Each row gives one of 10 point defects in crystals that contain molybdenum, with the distance to the site's neighbours and change in volume per atom calculated with PET-OMat-S in UPET.

\begin{tabular}{lrrrr}
\hline
crystal & crystal structure & defect & mean distance to neighbours (Å) & change in volume (\%) \\
\hline
WMoN2 & P3m1 & 25\% In & 2.6762 & 6.557 \\
WMoO6 & P4/n & 8.33\% N & 1.7158 & 2.848 \\
Al5CuWMo & P4/mmm & Hf-doped, cell of 32 atoms & 2.7664 & 1.687 \\
CoMo3B3 & Cmcm & Pd-doped, cell of 42 atoms & 2.1640 & 1.338 \\
MoN & P6\_3mc & Nb-doped, cell of 32 atoms & 2.2174 & 0.658 \\
CaMoO4 & I4\_1/a & 6.25\% N & 1.7967 & 0.390 \\
WMo4 & C2/m & 3.57\% Ta & 2.7663 & 0.384 \\
ReMoTe2S2 & Imm2 & 12.5\% P & 2.3763 & 0.190 \\
W4MoSi10 & Fmmm & Ti-doped, cell of 45 atoms & 2.6238 & 0.141 \\
AlRu2Mo & Heusler & Re-doped, cell of 32 atoms & 2.6467 & -0.076 \\
\hline
\end{tabular}

Of the crystals listed, Hf-doped Al5CuWMo has the largest distance to the site's neighbours, at 2.7664 Å, and WMoO6 with 8.33% N the smallest, at 1.7158 Å. The change in volume per atom does not follow the distance to the site's neighbours in any clear way here. A near match in distance to the site's neighbours (2.6762 Å for WMoN2 with 25% In, 2.6467 Å for Re-doped AlRu2Mo) comes with a clear gap in change in volume per atom (6.557 % against -0.076 %).